Below are the Fermi velocity and density of states near the Fermi level of 17 crystals of space group P-3m1. These were computed, not measured. We used PBE as run in FLEUR MaX-R8.1. We did not relax the structures here. That had been done earlier with PBEsol. The mean atomic mass was not a result of the calculations. It followed from the formula.

<table>
<tr><th>crystal</th><th>mean Fermi velocity (×10⁵ m/s)</th><th>DOS within 0.2 eV of the Fermi level (states/eV per atom)</th><th>mean atomic mass (u)</th></tr>
<tr><td>ZrTiN2</td><td>3.67</td><td>0.42</td><td>41.8</td></tr>
<tr><td>FePd</td><td>3.06</td><td>0.97</td><td>81.1</td></tr>
<tr><td>HfMoC2</td><td>3.35</td><td>0.39</td><td>74.6</td></tr>
<tr><td>LiTiS2</td><td>3.84</td><td>0.49</td><td>29.7</td></tr>
<tr><td>Al2CuPt</td><td>8.67</td><td>0.40</td><td>78.1</td></tr>
<tr><td>TiAg</td><td>2.41</td><td>0.87</td><td>77.9</td></tr>
<tr><td>Ti2Mo</td><td>2.78</td><td>1.26</td><td>63.9</td></tr>
<tr><td>W2Mo</td><td>7.95</td><td>0.50</td><td>154.5</td></tr>
<tr><td>AlWN2</td><td>7.38</td><td>0.23</td><td>59.7</td></tr>
<tr><td>PdPtS2</td><td>3.91</td><td>0.43</td><td>91.4</td></tr>
<tr><td>CuAuO2</td><td>2.15</td><td>0.93</td><td>73.1</td></tr>
<tr><td>NiPbS2</td><td>4.45</td><td>0.56</td><td>82.5</td></tr>
<tr><td>Pd2Pt</td><td>3.11</td><td>1.93</td><td>136.0</td></tr>
<tr><td>HfTaC2</td><td>6.16</td><td>0.28</td><td>95.9</td></tr>
<tr><td>Al2CuAg</td><td>10.04</td><td>0.39</td><td>56.3</td></tr>
<tr><td>ZrCrN2</td><td>3.25</td><td>0.34</td><td>42.8</td></tr>
<tr><td>MnCrTe2</td><td>3.19</td><td>0.60</td><td>90.5</td></tr>
</table>

Pd2Pt had the highest density of states near the Fermi level in the table, 1.93 states/eV per atom. AlWN2 had the lowest, 0.23 states/eV per atom. We saw a tendency in the table. Where the Fermi velocity was higher, the density of states near the Fermi level was mostly lower. An exception appeared with W2Mo. Its Fermi velocity of 7.95 ×10⁵ m/s exceeded the 3.25 ×10⁵ m/s of ZrCrN2. Its density of states near the Fermi level of 0.50 states/eV per atom was nonetheless higher than that of ZrCrN2, which was 0.34 states/eV per atom. The 3 crystals that contain palladium had a mean density of states near the Fermi level of 1.11 states/eV per atom. The others averaged 0.55 states/eV per atom.